**Computed minimum direct gaps for crystals that contain hydrogen**

I computed the minimum direct gaps of 9 crystals that contain hydrogen at the PBE0@PBE level with GPAW 26.7.0, and the table below summarizes the values. I took the geometries from a prior relaxation with PBEsol. The mean atomic mass follows from the formula alone and is not a result of the calculations.

| crystal | structure | mean atomic mass (u) | minimum direct gap (eV) |
|---|---|---|---|
| NaHO | R3m | 13.33 | 5.97 |
| LiAg3H4F8 | R-3m | 30.41 | 4.71 |
| CsH | rock salt | 66.96 | 3.85 |
| KLaZnH6 | P3m1 | 27.72 | 3.83 |
| RbH | rock salt | 43.24 | 4.56 |
| NaH | rock salt | 12.00 | 6.51 |
| KH | rock salt | 20.05 | 5.23 |
| K2PtH4 | I4/mmm | 39.62 | 4.68 |
| PbH2 | Pnma | 69.74 | 2.18 |

Crystals with a higher mean atomic mass tend to have a smaller minimum direct gap, although the trend is not without exceptions. The tendency does not hold for RbH and KLaZnH6. The mean atomic mass of RbH is higher (43.24 u, against 27.72 u for KLaZnH6). Its minimum direct gap is larger (4.56 eV, against 3.83 eV). The minimum direct gap decreases monotonically along NaH 6.51 eV, KH 5.23 eV, RbH 4.56 eV, CsH 3.85 eV, where only one element changes down a group.